A table of formation energy, maximum zone-centre phonon frequency without LO shift and Debye temperature for crystals of space group P6_3/mmc

Below are calculated values of the formation energy, maximum zone-centre phonon frequency without LO shift and Debye temperature for 11 crystals of space group P6_3/mmc, obtained with PBEsol in GPAW.

```
crystal   formation energy (eV/atom)  max. phonon at Γ, no LO shift (cm⁻¹)  elastic Debye temperature (K)
NaBeBi                        −0.011                                490.15                         227.60
OsB2                          −0.236                                722.05                         617.79
TaBeSi                        −0.315                                723.21                         509.54
NaAuSe                        −0.527                                152.18                         147.62
Ta2Al3Rh                      −0.546                                534.94                         441.55
TiBeSi                        −0.583                                705.09                         759.23
RbBiTe2                       −0.588                                137.19                         153.82
Ta2Al3Pt                      −0.612                                544.42                         418.26
BaAgBi                        −0.670                                129.63                         187.06
CsLiS                         −1.165                                355.42                         243.22
LaLuO3                        −3.502                                587.60                         372.51
```

There is a general tendency for the maximum zone-centre phonon frequency without LO shift to be higher where the Debye temperature is higher. Ta2Al3Rh and LaLuO3 run against this tendency. Although the Debye temperature of Ta2Al3Rh is higher, 441.55 K as against 372.51 K, its maximum zone-centre phonon frequency without LO shift (534.94 cm⁻¹) is lower than that of LaLuO3 (587.60 cm⁻¹).